**Computed elastic constant C12, elastic constant C13, band gap and elastic constant C44 of crystals of space group R3m**

Calculated elastic constant C12, elastic constant C13, band gap and elastic constant C44 for 11 crystals of space group R3m are given in the table. The calculations used r2SCAN+rVV10 as implemented in the unnamed code. Some of the crystals considered exist only on paper, and calculations of this type do not indicate which of them can be made.

\begin{tabular}{lrrrr}
\hline
crystal & C12 (GPa) & C13 (GPa) & band gap (eV) & C44 (GPa) \\
\hline
GeTe & 19.1 & 20.5 & 0.5 & 34.38 \\
ZrTiSn2O6 & 125.3 & 71.2 & 2.3 & 32.76 \\
ZrTiSnPbO6 & 120.2 & 76.4 & 2.3 & 31.45 \\
Bi5Sb3 & 28.7 & 24.1 & 0.0 & 20.37 \\
MoTeS & 43.3 & 16.4 & 0.6 & 15.61 \\
Mo2TeSeS2 & 47.8 & 14.8 & 0.6 & 15.08 \\
MoSeS & 53.6 & 14.0 & 0.9 & 15.06 \\
Cs2TiBr3Cl3 & 9.9 & 8.2 & 1.9 & 7.36 \\
ReTeS & 22.5 & 28.2 & 0.0 & 7.25 \\
BN & 203.2 & -0.8 & 4.6 & 6.67 \\
BP & 108.7 & -1.0 & 1.0 & 5.17 \\
\hline
\end{tabular}

- As a rule, though not without exceptions, a higher elastic constant C44 goes together with a higher elastic constant C13 in this table.
- This does not hold for MoTeS and ReTeS. Although the elastic constant C44 of MoTeS is higher (15.61 GPa compared with 7.25 GPa), its elastic constant C13 is lower (16.4 GPa compared with 28.2 GPa).
- The same departure from the tendency appears for GeTe and ZrTiSnPbO6. Although GeTe has the higher elastic constant C44 of the two (34.38 GPa versus 31.45 GPa), its elastic constant C13 is lower: 20.5 GPa against 76.4 GPa.
- At the upper end of the elastic constant C44 values is GeTe with 34.38 GPa. At the lower end is BP with 5.17 GPa.